Listed below are 14 films with (010) faces that contain germanium with their density of states near the Fermi level and work function. These are calculated values, obtained with PBE in GPAW 26.7.0.

| crystal | crystal structure | film | DOS within 0.2 eV of the Fermi level (states/eV per atom) | work function (eV) |
|---|---|---|---|---|
| ScGe(010) | Cmcm | 15.2 Å | 0.550 | 2.8 |
| Li3Ge2B3C13(010) | – | 12 Å, Ge at the surface | 0.060 | 3.4 |
| TiTaGe2(010) | Amm2 | 7.6 Å | 0.855 | 3.7 |
| TiMoGe2(010) | P-6m2 | 6.1 Å | 0.971 | 3.8 |
| HfPtGe2(010) | Pmn2_1 | 11.7 Å | 0.558 | 3.8 |
| Ti2SiGe(010) | C2/m | 5.5 Å | 0.973 | 4.1 |
| MoSiGe(010) | Cmmm | 12.1 Å | 0.428 | 4.4 |
| W2Si3Ge(010) | Amm2 | 9.2 Å | 0.554 | 4.4 |
| Si3Ge3Sn2C2(010) | Cm | 7.5 Å | 0.167 | 4.4 |
| VWSi2Ge2(010) | Cmmm | 8.0 Å | 0.595 | 4.5 |
| SiGeC(010) | C2/m | 5.1 Å | 0.424 | 4.5 |
| Ni2SiGe(010) | P2_1/m | 3.4 Å | 0.637 | 4.5 |
| Pt2SiGe(010) | Pmc2_1 | 12.1 Å | 0.448 | 4.6 |
| Si6Ge2SnC3(010) | Cm | 16.2 Å | 0.201 | 4.7 |

In this table, the work function and the density of states near the Fermi level do not appear to be related in any clear way. Of the crystals in the table, 9 contain silicon. Their mean work function is 4.5 eV, while that of the others is 3.5 eV.